# Computed effective hole mass, band gap and effective electron mass for a set of crystals of space group Pm that contain oxygen

This section turns to 14 crystals of space group Pm that contain oxygen, whose effective hole mass, band gap and effective electron mass were computed with r2SCAN as implemented in GPAW 26.7.0 and are listed in the table that follows.

| crystal | hole mass (mₑ) | band gap (eV) | electron mass (mₑ) |
|---|---|---|---|
| Sr2CaMgC4O12 | 2.88 | 5.23 | 1.7 |
| LaYH2O4 | 2.21 | 4.46 | 0.6 |
| Nb2VSbO10 | 2.16 | 0.86 | 1.3 |
| Hf2SiPbO8 | 2.11 | 2.02 | 0.5 |
| Zr2HfSiO8 | 2.11 | 3.38 | 0.8 |
| LaLuAl2O6 | 1.70 | 2.70 | 0.6 |
| HfSiGe2O8 | 1.55 | 2.52 | 0.4 |
| SiGe2SnO8 | 1.38 | 2.56 | 0.3 |
| ZrSi4Sn3S2O14 | 1.27 | 1.91 | 0.4 |
| Mg3ZnCd2O6 | 0.89 | 1.37 | 0.3 |
| Mg2Zn3Cd3O8 | 0.60 | 0.97 | 0.2 |
| Mg2ZnCd5O8 | 0.54 | 0.62 | 0.2 |
| MgZn3Cd4O8 | 0.46 | 0.67 | 0.1 |
| Y2Tl2S3O | 0.45 | 1.67 | 0.7 |

Of all the crystals listed, Sr2CaMgC4O12 shows the largest effective electron mass (1.7 mₑ), while the smallest effective electron mass belongs to MgZn3Cd4O8 (0.1 mₑ). In most cases, a crystal whose effective electron mass is larger than that of another also has the larger effective hole mass of the two, though some pairs depart from this pattern. The comparison between Y2Tl2S3O and SiGe2SnO8 does not fit this picture. The effective electron mass of Y2Tl2S3O is 0.7 mₑ, larger than the 0.3 mₑ of SiGe2SnO8, but the effective hole mass of Y2Tl2S3O is smaller, at 0.45 mₑ compared with 1.38 mₑ. The mean effective electron mass is 0.2 mₑ among the 4 crystals that contain cadmium and 0.7 mₑ among those that do not.